## Computed values of maximum gap near the Fermi level, change in volume per atom and distance to the site's neighbours for point defects in crystals that contain sulfur

The following table gives calculated values for the maximum gap near the Fermi level, change in volume per atom and distance to the site's neighbours of 12 point defects in crystals that contain sulfur. All values come from WC calculations performed in SIESTA 5.4.2.

| crystal | crystal structure | defect | max. gap near the Fermi level (eV) | change in volume (%) | mean distance to neighbours (Å) |
|---|---|---|---|---|---|
| ZnCd2HgSe3S | Pm | As-doped, cell of 32 atoms | 0.333 | -0.58 | 2.5189 |
| Zn8SeS7 | P3m1 | 4.76% Cl | 1.426 | 1.64 | 2.5126 |
| Mg3ZnS4 | Pm-3m | Ag-doped, cell of 32 atoms | 0.235 | 0.77 | 2.6867 |
| ZnCu2GeS4 | I-42m | 12.5% Cl | 0.217 | 3.51 | 2.5203 |
| LiLaSO | P4/nmm | 12.5% Hf | 2.393 | -2.08 | 2.0522 |
| Zn4SeS3 | P3m1 | P-doped, cell of 32 atoms | 1.848 | 0.05 | 2.2964 |
| PtS | P4_2/mmc | Bi-doped, cell of 32 atoms | 0.227 | 3.31 | 2.6907 |
| ZnCd4Se2S3 | R3m | 8.33% Al | 0.395 | -0.16 | 2.3181 |
| Zn2CdS3 | P3m1 | Sb-doped, cell of 24 atoms | 1.261 | 1.37 | 2.7040 |
| Zn4Cd2SeS5 | P3m1 | Cu-doped, cell of 36 atoms | 0.717 | -2.03 | 2.3455 |
| NaH3SO5 | Cc | 5% N | 3.367 | 0.67 | 1.0610 |
| ZnHgS2 | P6_3mc | Ga-doped, cell of 32 atoms | 0.319 | -0.35 | 2.3610 |

A larger distance to the site's neighbours is usually accompanied by a smaller maximum gap near the Fermi level in this table. Not every pair follows the trend. Sb-doped Zn2CdS3, whose distance to the site's neighbours is larger than that of Ga-doped ZnHgS2 (2.7040 Å versus 2.3610 Å), has a maximum gap near the Fermi level of 1.261 eV, which is larger than the 0.319 eV found for Ga-doped ZnHgS2.

The same irregularity appears in the comparison of Zn8SeS7 with 4.76% Cl with ZnCd4Se2S3 with 8.33% Al, where Zn8SeS7 with 4.76% Cl combines the larger distance to the site's neighbours (2.5126 Å, against 2.3181 Å) with a maximum gap near the Fermi level that is larger (1.426 eV, against 0.395 eV). A similar distance to the site's neighbours does not imply a similar maximum gap near the Fermi level: P-doped Zn4SeS3 and ZnCd4Se2S3 with 8.33% Al have distances to the site's neighbours of 2.2964 Å and 2.3181 Å but maximum gaps near the Fermi level of 1.848 eV and 0.395 eV.